Sheets that contain indium, layer spacing and effective electron mass

This entry collects 8 sheets that contain indium. For each one I list the layer spacing and effective electron mass, calculated in the unnamed plane-wave code at the rVV10 level.

\begin{tabular}{lrrr}
\hline
crystal & form & layer spacing (Å) & electron mass (mₑ) \\
\hline
In2SeS & 4 layers & 8.136 & 0.153 \\
InGeTe3 & 2 layers & 7.165 & 0.071 \\
InSbS & 4 layers & 5.554 & 0.176 \\
In2SiS3 & 2 layers & 5.909 & 0.882 \\
HfIn2Se3 & 2 layers & 10.683 & 0.467 \\
GaInS2 & 2 layers & 8.008 & 0.199 \\
ScInTe3 & 2 layers & 10.886 & 0.285 \\
InS & 2 layers & 8.135 & 0.200 \\
\hline
\end{tabular}

Sorting by the effective electron mass does not bring the layer spacing into any recognisable order. The layer spacing of ScInTe3, 10.886 Å, is the largest layer spacing here, while that of InSbS, 5.554 Å, is the smallest layer spacing. Averaged over the 5 crystals that contain sulfur, the layer spacing is 7.148 Å. For the rest it is 9.578 Å.